The table below gives the maximum atomic spin moment and maximum gap near the Fermi level of 8 point defects in crystals that contain yttrium, all calculated with PBE in VASP 6.6.1.

```
crystal    crystal structure                       defect  max. spin moment of an atom (μB)  max. gap near the Fermi level (eV)
Y2TaNbO8                  C2                      12.5% N                              0.47                                2.48
Y2Si2O7                 C2/m                       25% Ga                              0.22                                4.60
NaYF4                   R-3m                        25% O                              0.66                                5.55
LiYNCl                   R3m  N vacancy, cell of 27 atoms                              0.12                                1.48
Y2Sc2AlN5                 Cm                     16.7% Pb                              0.19                                0.33
YSc2In2N5               Immm                        4% Si                              0.19                                0.27
LuYSi2O7                  C2                      4.76% N                              0.50                                3.43
LaY5O9                    Cm                       20% Sr                              0.28                                3.82
```

As a rule, though not without exceptions, the crystals whose maximum gap near the Fermi level is larger also have the larger maximum atomic spin moment. Compared with Y2TaNbO8 with 12.5% N, Y2Si2O7 with 25% Ga has the larger maximum gap near the Fermi level (4.60 eV against 2.48 eV) and yet the smaller maximum atomic spin moment (0.22 μB against 0.47 μB). In this table the largest maximum gap near the Fermi level belongs to NaYF4 with 25% O (5.55 eV) and the smallest to YSc2In2N5 with 4% Si (0.27 eV).